# Crystals that contain nitrogen: densities

With MACE, the densities were computed at the MACE-MPA-0 level for 11 crystals that contain nitrogen, which are collected in the following table. The mean atomic mass listed in the table follows from the formula of each crystal rather than from the computed results.

| crystal | density (g/cm³) | mean atomic mass (u) |
|---|---|---|
| TmN (rock salt) | 10.96 | 91 |
| WMoN2 (P3m1) | 10.79 | 77 |
| HfMo3N4 (P2/m) | 10.24 | 65 |
| ZrTi2NbN4 (P4mm) | 6.50 | 42 |
| MnSnSbN (P3m1) | 6.08 | 77 |
| AlIn2AsN4 (I-4) | 5.56 | 48 |
| Sc2VN3 (P-3m1) | 4.88 | 30 |
| Al2Ga4P3N3 (Cm) | 4.15 | 39 |
| Ba2SrSi6N2O12 (P3) | 3.87 | 33 |
| Sc2N (I4_1/amd) | 3.63 | 35 |
| Al2B2PN3 (Amm2) | 3.13 | 19 |

- For most crystals in the table, a higher mean atomic mass is accompanied by a higher density.
- Against this tendency, the density of Sc2N (3.63 g/cm³) is lower than that of Sc2VN3 (4.88 g/cm³), even though the mean atomic mass of Sc2N (35 u) is higher than that of Sc2VN3 (30 u).
- The volume per atom is 15.834 Å³ for Sc2N and 10.373 Å³ for Sc2VN3. This difference is large enough to make Sc2N the less dense crystal despite its heavier atoms.
- Among the listed crystals, the density of TmN is highest and that of Al2B2PN3 is lowest, with 10.96 g/cm³ and 3.13 g/cm³ respectively.
- A mean density of 4.28 g/cm³ is obtained for the 3 crystals that contain aluminium, compared with 7.12 g/cm³ for the others.